The following table contains calculated values of distance to the site's neighbours, substitution energy and change in volume per atom for 11 iron-doped crystals. The calculations were carried out in the unnamed code with PBEsol.

```
crystal   crystal structure                                                             defect  mean distance to neighbours (Å)  substitution energy (eV)  change in volume (%)
Al4CuW                 Cmme                                         Fe-doped, cell of 36 atoms                            2.533                     -0.63                 2.502
Cr23C6                Fm-3m                                         Fe-doped, cell of 29 atoms                            2.465                     -0.65                -0.357
Mn5Si3             P6_3/mcm                                         Fe-doped, cell of 32 atoms                            2.654                      0.06                -0.132
Co                      hcp                                         Fe-doped, cell of 36 atoms                            2.462                      0.17                 0.239
TaV4Mo                F-43m                                         Fe-doped, cell of 24 atoms                            2.423                     -0.50                -1.043
CoB                    Pnma                                         Fe-doped, cell of 32 atoms                            2.080                      0.20                 0.099
TaW5Mo2                  Pm                                         Fe-doped, cell of 32 atoms                            2.707                      0.88                -0.737
LiCo2              P6_3/mmc                                         Fe-doped, cell of 36 atoms                            2.351                      0.03                 0.185
W                       bcc                                         Fe-doped, cell of 32 atoms                            2.708                      0.78                -0.717
Ga3AlAs4              P-4m2  Fe-doped, +1% biaxial strain in the (001) plane, cell of 32 atoms                            2.369                      2.01                -0.245
CoSi                  P2_13                                         Fe-doped, cell of 32 atoms                            2.529                      1.95                 0.482
```

The smallest distance to the site's neighbours in this set, 2.080 Å, belongs to Fe-doped CoB, and the largest distance to the site's neighbours, 2.708 Å, belongs to Fe-doped W. If the distance to the site's neighbours and the change in volume per atom of the crystals are compared, no clear pattern is found. Fe-doped Al4CuW and Fe-doped CoSi have nearly the same distance to the site's neighbours, 2.533 Å and 2.529 Å, but clearly different values of change in volume per atom: 2.502 % for Fe-doped Al4CuW and 0.482 % for Fe-doped CoSi. The 3 crystals that contain tungsten have a mean distance to the site's neighbours of 2.649 Å. For the others, a mean of 2.417 Å is found.

The defects are neutral, and their energies are given for atoms exchanged with the pure elements.